# Calculated density and minimum direct gap across crystals that contain oxygen

The table below lists the density and minimum direct gap of 7 crystals that contain oxygen, all calculated with PBEsol in VASP 6.6.1.

```
crystal    structure  density (g/cm³)  minimum direct gap (eV)
Ge3CO8            C2             4.04                    3.406
La4LuYO9          Cm             7.13                    3.940
HfCdB2O6         R-3             6.29                    4.445
LaMgAlO4        I4mm             5.09                    2.667
SrCaHf2O6      Fm-3m             7.10                    3.653
Mg2ZrO4         Imma             4.10                    3.875
Na2NbNO6         R32             2.88                    2.132
```

The table spans density values from 2.88 g/cm³ for Na2NbNO6 up to 7.13 g/cm³ for La4LuYO9. A larger minimum direct gap mostly comes with a higher density in this table, though not in every case. Exceptions exist. Take Ge3CO8: its minimum direct gap, 3.406 eV, is larger than that of LaMgAlO4, 2.667 eV. Yet its density, 4.04 g/cm³, is lower than that of LaMgAlO4, 5.09 g/cm³. Despite nearly matching minimum direct gap (3.940 eV for La4LuYO9, 3.875 eV for Mg2ZrO4), the two differ clearly in density, with 7.13 g/cm³ and 4.10 g/cm³.